Calculated band gaps of crystals that contain zinc

Using Quantum ESPRESSO, we computed the band gaps of 9 crystals that contain zinc at the revPBE+D3(BJ) level. The results are listed in the table. All calculations were performed on structures that had previously been relaxed with PBE+D3(BJ). The mean atomic mass listed in the table is not a calculated quantity but follows directly from the chemical formula.

```
crystal,mean atomic mass (u),band gap (eV)
ZnHgAsI (P3m1),117,0.000
ZnPbSeS (P3m1),96,0.300
ZnCdAsI (P3m1),95,0.300
CaZnAsI (P3m1),77,0.000
MgZnAsI (P3m1),73,0.638
Zn2PI (R3m),72,0.951
ZnBeTeSe (Pmm2),70,1.516
ZnSnO2 (P4mm),54,1.570
MgZnH4O4 (P2/m),16,3.326
```

For the majority of entries, a crystal whose mean atomic mass is higher than that of another has a smaller band gap. For ZnPbSeS and CaZnAsI the trend is reversed: ZnPbSeS has the higher mean atomic mass of the two (96 u against 77 u), while its band gap is larger (0.300 eV against 0.000 eV). A mean band gap of 0.378 eV is found for the 5 crystals that contain iodine, and one of 1.678 eV for all others.